In this example, 10 point defects in crystals that contain nitrogen are compared. Their maximum shift of a host atom and density of states near the Fermi level were calculated with r2SCAN, using the unnamed plane-wave code.

| crystal | crystal structure | defect | max. shift of a host atom (Å) | DOS within 0.4 eV of the Fermi level (states/eV per atom) |
|---|---|---|---|---|
| TaWN2 | Pmm2 | Ta vacancy (site 1 of 2), cell of 23 atoms | 0.12 | 0.20 |
| YInN2 | P4/mmm | Y interstitial, cell of 33 atoms | 2.81 | 0.12 |
| Hf2TiCN2 | I4/mmm | C vacancy, cell of 29 atoms | 0.13 | 0.29 |
| Zr3WMo2N6 | R3 | Mo-on-Zr antisite (site 2 of 3), cell of 36 atoms | 0.08 | 0.30 |
| In2AsN | R3m | As vacancy, cell of 51 atoms | 0.47 | 0.13 |
| HfTi4N5 | R-3m | H interstitial, cell of 41 atoms | 0.16 | 0.37 |
| Al5GaAs3N3 | P3m1 | N interstitial, cell of 49 atoms | 0.33 | 0.13 |
| WMo7N8 | Pmm2 | N vacancy (site 3 of 4), cell of 31 atoms | 0.06 | 0.38 |
| Zr3Ti4N7 | C2/m | Zr-on-Ti antisite (site 1 of 2), cell of 42 atoms | 0.06 | 0.40 |
| Nb4WCN4 | P3m1 | Nb vacancy (site 2 of 4), cell of 39 atoms | 0.24 | 0.14 |

- For the Zr-on-Ti antisite in Zr3Ti4N7, the density of states near the Fermi level is highest in the table, at 0.40 states/eV per atom. For the Y interstitial in YInN2, it is lowest, at 0.12 states/eV per atom.
- A larger maximum shift of a host atom mostly goes with a lower density of states near the Fermi level in this table, but not in every case.
- The trend does not hold everywhere. Compared with the Ta vacancy in TaWN2, the H interstitial in HfTi4N5 has a larger maximum shift of a host atom (0.16 Å against 0.12 Å), but its density of states near the Fermi level is higher (0.37 states/eV per atom against 0.20 states/eV per atom).
- The 3 crystals that contain titanium have a mean density of states near the Fermi level of 0.35 states/eV per atom. For the others, a mean of 0.20 states/eV per atom is found.